Calculations with MACE-MPA-0 in MACE 0.3.16 give the density and volume per atom of the 17 crystals of space group P3m1 collected in the table. The mean atomic mass needs no calculation of this kind, since it follows from the formula alone.

```
crystal       density (g/cm³)  mean atomic mass (u)  volume per atom (Å³)
Cd5HgTe6                 5.73                127.35                  36.9
Hg2PBr                   7.80                128.01                  27.3
GaTlAsP                  6.12                 95.00                  25.8
In2Au4Pd3Sb3             9.94                141.84                  23.7
CdHgSeO                  7.39                101.99                  22.9
Al3BAs4                  3.81                 48.93                  21.3
Cd2SO                    5.32                 68.22                  21.3
HfTa5Ge3C3              10.68                111.43                  17.3
Si5C                     2.47                 25.41                  17.0
GaCuPtAs                 9.87                100.82                  17.0
Ba3SrTaNbO9              6.25                 61.16                  16.2
Al3CoAg                  5.32                 49.55                  15.5
HfTiSnN3                 7.98                 64.51                  13.4
Ti3Ta3Al2C4              8.53                 65.70                  12.8
TaV2MoCN3                9.15                 54.10                   9.8
Ta2V2CN3                11.05                 64.73                   9.7
TiVMo2N4                 7.43                 43.34                   9.7
```

As a rule, though not always, the crystals whose volume per atom is larger are also those whose mean atomic mass is higher. The tendency has exceptions. One is Si5C, which has a larger volume per atom than Ta2V2CN3 (17.0 Å³ against 9.7 Å³) but a mean atomic mass of 25.41 u, lower than the 64.73 u of Ta2V2CN3.

The comparison of Al3BAs4 with Ti3Ta3Al2C4 provides a further case. For Al3BAs4 the volume per atom is 21.3 Å³, which is larger than the 12.8 Å³ found for Ti3Ta3Al2C4, and yet the mean atomic mass of Al3BAs4, at 48.93 u, is lower than that of Ti3Ta3Al2C4, at 65.70 u. A similar volume per atom does not mean a similar mean atomic mass. For HfTa5Ge3C3 the values are 17.3 Å³ and 111.43 u, for Si5C they are 17.0 Å³ and 25.41 u. Calculations of this kind do not show whether all of these crystals can actually be made, and some of them exist only on paper.